### Calculated distance to the site's neighbours, substitution energy and density of states near the Fermi level of point defects in crystals that contain titanium

This table gives the distance to the site's neighbours, substitution energy and density of states near the Fermi level of 15 point defects in crystals that contain titanium, as obtained from PBE calculations carried out in VASP 6.6.1.

| crystal | crystal structure | defect | mean distance to neighbours (Å) | substitution energy (eV) | DOS within 0.4 eV of the Fermi level (states/eV per atom) |
|---|---|---|---|---|---|
| TiNbIr2O8 | Cmmm | N-doped, cell of 24 atoms | 1.985 | 2.547 | 0.32 |
| Ti3AlC2 | P6_3/mmc | N-doped, cell of 48 atoms | 2.127 | -1.982 | 0.33 |
| TiAl6W | C2/m | Sn-doped, cell of 24 atoms | 2.883 | 1.373 | 0.34 |
| Hf2TiN3 | P2/m | C-doped, cell of 24 atoms | 2.167 | 1.216 | 0.34 |
| Ti5C2N3 | C2/m | V-doped, cell of 30 atoms | 2.129 | 1.050 | 0.35 |
| TiAlC2 | R-3m | S-doped, cell of 28 atoms | 2.382 | -2.082 | 0.35 |
| ZrTiSi4 | F222 | Hf-doped, cell of 36 atoms | 2.762 | 0.116 | 0.36 |
| ZrHfTiN3 | P3m1 | Nb-doped, cell of 24 atoms | 2.256 | 1.422 | 0.36 |
| HfTiN2 | P3m1 | Zr-doped, cell of 48 atoms | 2.271 | 0.042 | 0.37 |
| TiWPC | P-6m2 | As-doped, cell of 32 atoms | 2.558 | 0.601 | 0.38 |
| ZrTi2N3 | I4/mmm | Sn-doped, cell of 30 atoms | 2.233 | 6.111 | 0.39 |
| Ti4AlGeC2 | P-6m2 | Hg-doped, −1.2% biaxial strain in the (0001) plane, cell of 32 atoms | 2.986 | 0.664 | 0.42 |
| TiSi | Pnma | Al-doped, cell of 32 atoms | 2.629 | 0.892 | 0.44 |
| Cs2TiPS | Pmmm | Ge-doped, cell of 25 atoms | 2.693 | 0.823 | 0.61 |
| Ti | fcc | Zn-doped, cell of 27 atoms | 2.915 | -0.513 | 1.61 |

The distance to the site's neighbours ranges from 1.985 Å for N-doped TiNbIr2O8 to 2.986 Å for Hg-doped Ti4AlGeC2. Looking down the table, one sees that the distance to the site's neighbours mostly follows the density of states near the Fermi level: crystals with a higher density of states near the Fermi level usually have a larger distance to the site's neighbours. The trend does not hold for Sn-doped ZrTi2N3 and Sn-doped TiAl6W. Although Sn-doped ZrTi2N3 has the higher density of states near the Fermi level of the two (0.39 states/eV per atom against 0.34 states/eV per atom), its distance to the site's neighbours is smaller than that of Sn-doped TiAl6W (2.233 Å against 2.883 Å). Averaged over the 5 crystals that contain nitrogen, the distance to the site's neighbours is 2.211 Å. For the others, the mean is 2.592 Å. Defect energies are for neutral defects, with atoms exchanged with the pure elements.